# Calculated minimum direct gaps for crystals that contain nitrogen

The table below lists the minimum direct gaps of 8 crystals that contain nitrogen, calculated with LAK in VASP 6.6.1. The geometries entering these calculations come from a prior relaxation with r2SCAN. The column for the mean atomic mass requires no calculation, as it is given by the formula of each crystal.

| crystal | structure | minimum direct gap (eV) | mean atomic mass (u) |
|---|---|---|---|
| LaN | P6_3/mmc | 0.77 | 76.46 |
| Ga3AsN2 | R3 | 0.26 | 52.02 |
| Hf3Ti3N4O6 | Cm | 2.62 | 51.94 |
| Ge2SnN4 | P2_1/m | 1.93 | 45.71 |
| Ga7InN8 | Cmmm | 1.05 | 44.68 |
| SiGe5N8 | I-4 | 3.34 | 35.95 |
| Al4InN5 | R-3m | 4.14 | 29.28 |
| Sc3Al2GaN6 | Amm2 | 2.50 | 28.55 |

The table suggests that the mean atomic mass generally runs against the minimum direct gap: crystals whose minimum direct gap is larger mostly have a mean atomic mass that is lower. Hf3Ti3N4O6 is one case that doesn't fit. Its minimum direct gap of 2.62 eV is larger than the 1.05 eV of Ga7InN8. Its mean atomic mass of 51.94 u is higher than the 44.68 u of Ga7InN8. Another case of this kind is SiGe5N8 set beside Sc3Al2GaN6: the minimum direct gap of SiGe5N8 is larger (3.34 eV versus 2.50 eV), whereas its mean atomic mass is higher, 35.95 u against 28.55 u for Sc3Al2GaN6.